**Crystals that contain carbon: energies of the first bright exciton**

The following table contains calculated energies of the first bright exciton for 14 crystals that contain carbon. The calculations used HSE06+BSE as implemented in VASP 6.6.1. Structural relaxation preceded these calculations and was performed with HSE06+D3. Unlike the other columns, the mean atomic mass is obtained directly from the formula and not from the calculations.

```
crystal            mean atomic mass (u)  first bright exciton (eV)
H4CN2O (P-42_1m)                      8                        5.4
H4CSN2 (P-42_1m)                     10                        4.1
H4CSN2 (Pmc2_1)                      10                        3.7
GeH9C3Cl (P2_1/m)                    11                        4.9
H4SeCN2 (Pnma)                       15                        3.3
FeC5O5 (C2/c)                        18                        2.3
CSO (R3m)                            20                        4.9
CS2 (Pbcn)                           25                        3.3
HgH4C3NCl2 (P-1)                     30                        3.5
CS14 (R-3m)                          31                        2.8
RuC3Br2O3 (C2/m)                     38                        2.3
TeCO (R3m)                           52                        3.3
Se2C (rutile)                        57                        2.6
Se2C (P4_2/mnm)                      57                        2.6
```

The table shows a tendency for the energy of the first bright exciton and the mean atomic mass to vary in opposite directions. TeCO departs from this tendency: its energy of the first bright exciton is higher than that of FeC5O5 (3.3 eV against 2.3 eV), yet its mean atomic mass is higher (52 u against 18 u). The 6 crystals that contain hydrogen have a mean energy of the first bright exciton of 4.2 eV, the others a mean of 3.0 eV.